# Table of change in volume per atom and maximum atomic spin moment for point defects in crystals that contain oxygen

We ran HISS calculations in the unnamed plane-wave code for 13 point defects in crystals that contain oxygen. The table shows the resulting change in volume per atom and maximum atomic spin moment.

| crystal | crystal structure | defect | change in volume (%) | max. spin moment of an atom (μB) |
|---|---|---|---|---|
| BiFeO3 | R3c | Cr-doped, cell of 40 atoms | -3.2 | 4.15 |
| BaO | NiAs type | Rb-doped, cell of 36 atoms | 0.3 | 0.08 |
| GdTaO4 | C2/c | Cl-doped, cell of 24 atoms | 5.7 | 6.93 |
| GaAgO2 | Pna2_1 | P-doped, cell of 32 atoms | 2.8 | 0.35 |
| LiNbO3 | R3c | 12.5% Si | -0.1 | 0.49 |
| NbGaO4 | P2/c | Mo-doped, cell of 48 atoms | -0.1 | 0.58 |
| Li2O | Pnma | 12.5% P | 24.2 | 0.47 |
| SrTiO3 | I4/mcm | Re-doped, cell of 40 atoms | 0.8 | 1.67 |
| AlWO4 | C2/m | Br-doped, cell of 36 atoms | 6.0 | 0.23 |
| CaSiO3 | cubic perovskite | Bi-doped, cell of 40 atoms | 8.9 | 0.26 |
| Mg2SiO4 | P-3m1 | Ga-doped, cell of 42 atoms | 1.3 | 0.31 |
| Bi2SeO2 | I4/mmm | Si-doped, cell of 25 atoms | 1.0 | 0.99 |
| PbO2 | Pa-3 | In-doped, cell of 24 atoms | -0.5 | 0.12 |

The change in volume per atom spans from -3.2 % for Cr-doped BiFeO3 to 24.2 % for Li2O with 12.5% P. Plot maximum atomic spin moment against change in volume per atom for these crystals. The points show no clear pattern.